Using MACE 0.3.16 with MACE-MPA-0, we calculated the lattice parameter a and density of 8 crystals of space group P4/nmm that contain fluorine, and the results are collected in the table. Values of mean atomic mass follow from the formula alone.

| crystal | a (Å) | mean atomic mass (u) | density (g/cm³) |
|---|---|---|---|
| BaClF | 4.4339 | 64 | 4.35 |
| BaCdPF | 4.4128 | 75 | 5.34 |
| LaOF | 4.1024 | 58 | 5.86 |
| PbBrF | 4.1946 | 102 | 7.09 |
| BaBrF | 4.6058 | 79 | 4.92 |
| SrClF | 4.1239 | 47 | 3.85 |
| PbIF | 4.2321 | 118 | 6.65 |
| Sr2FeO3F | 3.9324 | 43 | 4.83 |

Density and mean atomic mass tend to rise together here: where the density is higher, the mean atomic mass is usually higher too. Consider LaOF and BaBrF. Although the density of LaOF is higher (5.86 g/cm³ against 4.92 g/cm³), its mean atomic mass is lower: 58 u against 79 u. Despite heavier atoms, BaBrF is less dense than LaOF. Its volume per atom is 26.564 Å³, against 16.435 Å³. Since density is mean atomic mass divided by volume per atom, this accounts for the difference. BaBrF and Sr2FeO3F have nearly the same density (4.92 g/cm³ and 4.83 g/cm³) but clearly different mean atomic mass: 79 u against 43 u.